# Crystals that contain magnesium compared by minimum optical phonon frequency and density

Calculations with MACE-MPA-0 in MACE 0.3.16 provided the minimum optical phonon frequency and density of 10 crystals that contain magnesium, which are summarized in the table below.

```
crystal,min. optical phonon at Γ (cm⁻¹),density (g/cm³)
Li2LuMg (Heusler),130.4,3.98
MgGeN2 (P3m1),151.0,4.15
MgCu2SiSe3S (Cm),65.9,4.30
MgZn3Te2Se2 (Pm),46.4,4.76
Mg3Cu2O5 (R-3m),-105.7,4.79
Mg2SiSn2O8 (C2/m),-163.6,4.80
MgZn2CdTe4 (P-4m2),35.1,4.94
MgCdCu2O4 (Pm),65.7,5.24
MgRu2 (cubic Laves),-69.0,7.81
Lu2MgSnO6 (P4/mmm),-240.8,8.00
```

Among these crystals, MgGeN2 has the highest minimum optical phonon frequency (151.0 cm⁻¹), while Lu2MgSnO6 has the lowest (-240.8 cm⁻¹). The density and the minimum optical phonon frequency tend to move in opposite directions: a higher density usually comes with a lower minimum optical phonon frequency.

Against this trend, MgCdCu2O4 has a higher density than Mg3Cu2O5 (5.24 g/cm³ versus 4.79 g/cm³), and still the minimum optical phonon frequency of MgCdCu2O4 is higher: 65.7 cm⁻¹ against -105.7 cm⁻¹. A further exception appears for MgRu2 and Mg2SiSn2O8. Here MgRu2 has a higher density, 7.81 g/cm³ compared with 4.80 g/cm³, but a minimum optical phonon frequency that is higher, -69.0 cm⁻¹ compared with -163.6 cm⁻¹. The density is almost equal for MgZn3Te2Se2 (4.76 g/cm³) and Mg2SiSn2O8 (4.80 g/cm³), whereas the minimum optical phonon frequency is 46.4 cm⁻¹ for the former and -163.6 cm⁻¹ for the latter. Negative entries in the phonon table are how imaginary frequencies are listed. Any such entry means that the structure, as given, is not stable.